# Table of crystals that contain tellurium with shear modulus and elastic constant C44

The numbers below are calculated, not measured: shear modulus and elastic constant C44 for 8 crystals that contain tellurium, obtained with PET-MAD-S 1.6 in UPET 0.3.1.

| crystal | shear modulus (GPa) | C44 (GPa) |
|---|---|---|
| GaAgTe2 (I-42d) | 16.7 | 22 |
| Pt4Te3SeS4 (R3m) | 20.7 | 17 |
| SnPb2TeSe2 (I4/mmm) | 13.4 | 2 |
| Mg4Hg2Te3Se3 (P3m1) | 14.0 | 12 |
| In3Te4 (Fd-3m) | 10.6 | 16 |
| Zn5HgTe5Se (P3m1) | 22.2 | 19 |
| Sc5GeTe4 (I4/m) | 34.6 | 25 |
| Mg3Te2Se (P3m1) | 14.7 | 13 |

Elastic constant C44 and shear modulus broadly move in the same direction in this set: a higher elastic constant C44 tends to come with a higher shear modulus. In3Te4 and Mg4Hg2Te3Se3 go against the trend. The elastic constant C44 is higher for In3Te4 (16 GPa versus 12 GPa), but the shear modulus of In3Te4 (10.6 GPa) is lower than that of Mg4Hg2Te3Se3 (14.0 GPa).

Bear in mind that some of these crystals exist only on paper, and calculations of this kind cannot tell whether all of them can be made.